Results for platinum-doped crystals: substitution energy, maximum atomic spin moment and distance to the site's neighbours

Calculations with r2SCAN in the unnamed plane-wave code gave the substitution energy, maximum atomic spin moment and distance to the site's neighbours listed here for 6 platinum-doped crystals.

| crystal | crystal structure | defect | substitution energy (eV) | max. spin moment of an atom (μB) | mean distance to neighbours (Å) |
|---|---|---|---|---|---|
| FeNi3 | Cu3Au type | Pt-doped, cell of 32 atoms | −0.3 | 3.24 | 2.55 |
| Fe2As | P4/nmm | Pt-doped, cell of 24 atoms | −0.1 | 3.00 | 2.66 |
| Fe | fcc | Pt-doped, cell of 27 atoms | −0.8 | 2.97 | 2.63 |
| ZnS | zinc blende | Pt-doped, cell of 32 atoms | 3.4 | 0.85 | 2.38 |
| CuPN2 | I-42d | Pt-doped, cell of 32 atoms | 2.8 | 0.51 | 2.19 |
| InNi3 | Cu3Au type | Pt-doped, cell of 32 atoms | −0.6 | 0.38 | 2.67 |

On the whole, the distance to the site's neighbours fell as the substitution energy rose, though not in every case. A counterexample was Pt-doped Fe2As compared with Pt-doped FeNi3. Its substitution energy of −0.1 eV exceeded the −0.3 eV of Pt-doped FeNi3, but its distance to the site's neighbours of 2.66 Å was larger than the 2.55 Å of Pt-doped FeNi3. For distance to the site's neighbours, the extremes were Pt-doped InNi3 at 2.67 Å and Pt-doped CuPN2 at 2.19 Å. Averaged over the 3 crystals that contain iron, the distance to the site's neighbours was 2.61 Å, compared with 2.41 Å for the others.

We considered neutral defects only, and their energies refer to the pure elements as the source and sink of atoms.